Calculations with r2SCAN in VASP 6.6.1 give the effective electron masses listed below for 16 crystals that contain copper. Prior to the calculations, each crystal structure had been relaxed with PBEsol. Unlike the other columns, the mean atomic mass is not calculated but taken from the formula.

```
crystal            electron mass (mₑ)  mean atomic mass (u)
ScInCu2O4 (C2/m)                0.524                    44
ScGaCu2O4 (C2/m)                0.497                    38
AlGaCu2O4 (P-3m1)               0.562                    36
GaCuO2 (P6_3/mmc)               0.482                    41
Cu2SeC2SN2 (Pm)                 1.771                    36
GaIn3Cu4O8 (P2/m)               0.484                    50
NbCuO3 (R-3c)                   0.532                    41
KCuH2O2 (Pm)                    0.619                    23
Cu2O (Pn-3m)                    0.921                    48
CuCrO2 (C2/m)                   0.871                    37
CoCuS2 (R-3m)                   0.475                    47
AlGaCu2O4 (Pc)                  0.630                    36
ScIn2Cu3O6 (C2/m)               0.556                    47
Ti2GaCuS6 (R3)                  0.717                    42
InCuW2O8 (P2)                   2.012                    56
AlCuCl4 (P-42c)                 0.410                    39
```

In this set of crystals, the mean atomic mass does not follow the effective electron mass in any recognizable way. Of all crystals listed, InCuW2O8 has the largest effective electron mass (2.012 mₑ), while AlCuCl4 has the smallest (0.410 mₑ).